**Table of density, maximum zone-centre phonon frequency without LO shift and volume per atom for crystals of space group P4/mmm**

Calculated with r2SCAN in the unnamed code, the density, maximum zone-centre phonon frequency without LO shift and volume per atom of 14 crystals of space group P4/mmm are set out below.

| crystal | density (g/cm³) | max. phonon at Γ, no LO shift (cm⁻¹) | volume per atom (Å³) |
|---|---|---|---|
| K2ICl | 2.6 | 154.0 | 38.7 |
| Mg6Zn2GaN | 3.0 | 658.1 | 20.1 |
| In2ICl | 4.2 | 75.6 | 38.3 |
| Al7Pb | 4.5 | 316.3 | 18.2 |
| ZnAl | 4.9 | 198.1 | 15.8 |
| Sn2TeS | 5.7 | 98.4 | 28.8 |
| SrCaSn2O6 | 5.8 | 809.0 | 13.2 |
| ZnIn2SiO6 | 6.8 | 865.5 | 10.2 |
| Al5CuRuW | 7.1 | 395.0 | 14.1 |
| ZrHfSiGe | 7.8 | 342.2 | 19.8 |
| Lu2Ga8Cu | 8.3 | 224.3 | 17.6 |
| Al5RhW2 | 8.5 | 380.0 | 14.8 |
| TiRu2Ge | 9.6 | 320.6 | 14.0 |
| CoRuMo2 | 10.7 | 253.3 | 13.6 |

- At 10.7 g/cm³, the density of CoRuMo2 is the highest in the table. The density of K2ICl, at 2.6 g/cm³, is the lowest.
- The volumes per atom and densities broadly run in opposite directions: crystals with a larger volume per atom mostly show a lower density.
- One departure from the tendency involves Lu2Ga8Cu and SrCaSn2O6. Although Lu2Ga8Cu has the larger volume per atom of the two, at 17.6 Å³ against 13.2 Å³, its density of 8.3 g/cm³ is higher than the 5.8 g/cm³ of SrCaSn2O6.
- With a mean atomic mass of 88.3 u against 46.1 u for SrCaSn2O6, Lu2Ga8Cu ends up the denser of the pair despite its larger volume per atom. Because density is mean atomic mass divided by volume per atom, the heavier atoms account for this entirely.
- Mg6Zn2GaN and ZrHfSiGe have nearly the same volume per atom (20.1 Å³ and 19.8 Å³) but clearly different densities (3.0 g/cm³ and 7.8 g/cm³).